### Table of films with (110) faces that contain cobalt with surface energy and mean nearest-neighbour distance

For 18 films with (110) faces that contain cobalt I ran PET-OMat-S calculations in UPET. The table gives the resulting surface energy and mean nearest-neighbour distance.

| crystal | crystal structure | film | surface energy (J/m²) | mean nearest-neighbour distance (Å) |
|---|---|---|---|---|
| Co(110) | fcc | 6.1 Å | 2.507 | 2.39 |
| CoNi3B2(110) | Fmm2 | 3.6 Å | 2.247 | 1.94 |
| CoNiCu(110) | I4mm | 7.1 Å | 2.213 | 2.43 |
| Co2Cu(110) | I4/mmm | 7.2 Å | 2.198 | 2.41 |
| AlFe2Co3(110) | P4/mmm | 4.0 Å | 2.153 | 2.37 |
| CoNi2Cu2(110) | I4/mmm | 6.9 Å | 2.106 | 2.43 |
| Fe2Co3Ni(110) | Pmm2 | 8.1 Å | 2.077 | 2.44 |
| Fe2CoCu(110) | Pmmm | 4.2 Å | 1.942 | 2.40 |
| MnCo2Pd(110) | P4mm | 5.8 Å | 1.899 | 2.46 |
| TiAlCoRh(110) | P4mm | 4.2 Å | 1.762 | 2.45 |
| TiCo(110) | CsCl type | 8.4 Å | 1.703 | 2.47 |
| CoSi2(110) | fluorite | 5.7 Å | 1.637 | 2.30 |
| TiAlCoNi(110) | P4mm | 8.3 Å | 1.629 | 2.45 |
| HfCoSi(110) | half-Heusler | 8.2 Å | 1.593 | 2.38 |
| MnCoPd2(110) | Pmmm | 4.4 Å | 1.426 | 2.55 |
| ScCoTe(110) | half-Heusler | 4.2 Å | 1.039 | 2.35 |
| InCo(110) | CsCl type | 8.7 Å | 1.020 | 2.67 |
| CoNiSiGe(110) | P4mm | 6.6 Å | 0.950 | 2.34 |

InCo(110) has the largest mean nearest-neighbour distance in the table, 2.67 Å. CoNi3B2(110) has the smallest, 1.94 Å. I find no clear relation between the mean nearest-neighbour distance and the surface energy in this table. Co(110) and HfCoSi(110) have nearly the same mean nearest-neighbour distance, 2.39 Å and 2.38 Å, but clearly different surface energies: 2.507 J/m² and 1.593 J/m².